For 6 crystals that contain tellurium I calculated the bulk modulus, band gap and volume per atom with PBEsol, using VASP, and collected the results below.

| crystal | bulk modulus (GPa) | band gap (eV) | volume per atom (Å³) |
|---|---|---|---|
| Hg4Te3S (Pmm2) | 45 | 0.00 | 32.1 |
| MgBeCd2Te4 (P3m1) | 42 | 1.22 | 30.9 |
| NbAg3TeS3 (R3m) | 28 | 1.41 | 26.9 |
| AlTe (rock salt) | 60 | 0.00 | 24.3 |
| Al4TeS3 (Pm-3m) | 74 | 0.00 | 19.1 |
| Li5GaTeN2 (P4/mmm) | 40 | 0.43 | 15.4 |

As a rule, though with exceptions, the bulk modulus is lower where the band gap is larger. Compare MgBeCd2Te4 and Li5GaTeN2: MgBeCd2Te4 has a band gap of 1.22 eV and Li5GaTeN2 one of 0.43 eV, so MgBeCd2Te4 has the larger band gap. Its bulk modulus is higher, though: 42 GPa for MgBeCd2Te4, 40 GPa for Li5GaTeN2.

One thing to remember: PBEsol tends to underestimate band gaps relative to measurement.